We calculated the formation energy and volume per atom of 10 crystals that contain yttrium with PET-OMat-S in UPET. The results are collected in the table. The mean atomic mass is derived from the composition and does not depend on the calculations.

| crystal | structure | formation energy (eV/atom) | volume per atom (Å³) | mean atomic mass (u) |
|---|---|---|---|---|
| Y4P3N | Pm-3m | -1.4769 | 21.0 | 57.82 |
| Y2NiSnS6 | P-6m2 | -1.0575 | 23.5 | 54.76 |
| YAl3Ga2N6 | Cm | -1.0539 | 12.2 | 32.78 |
| YZr2Al3Ni3 | Imm2 | -0.6226 | 16.7 | 58.71 |
| Y2ScInN4 | C2/m | -1.2855 | 13.5 | 49.20 |
| YScAlN3 | Amm2 | -1.4053 | 12.1 | 33.81 |
| YGaIn2N4 | Cm | -0.4292 | 15.5 | 55.54 |
| YC6 | Pm-3m | 1.9331 | 9.4 | 23.00 |
| BaYAs | I4/mmm | -0.6641 | 29.2 | 100.39 |
| YSc8Ga2InN12 | C2/m | -1.3871 | 11.7 | 36.29 |

In this set, YC6 has the smallest volume per atom, 9.4 Å³, and BaYAs the largest, 29.2 Å³. As a tendency, the mean atomic mass is higher for the crystals with a larger volume per atom. The tendency fails for Y2NiSnS6 and YZr2Al3Ni3. Although Y2NiSnS6 has the larger volume per atom, 23.5 Å³ against 16.7 Å³, its mean atomic mass of 54.76 u is lower than the 58.71 u of YZr2Al3Ni3.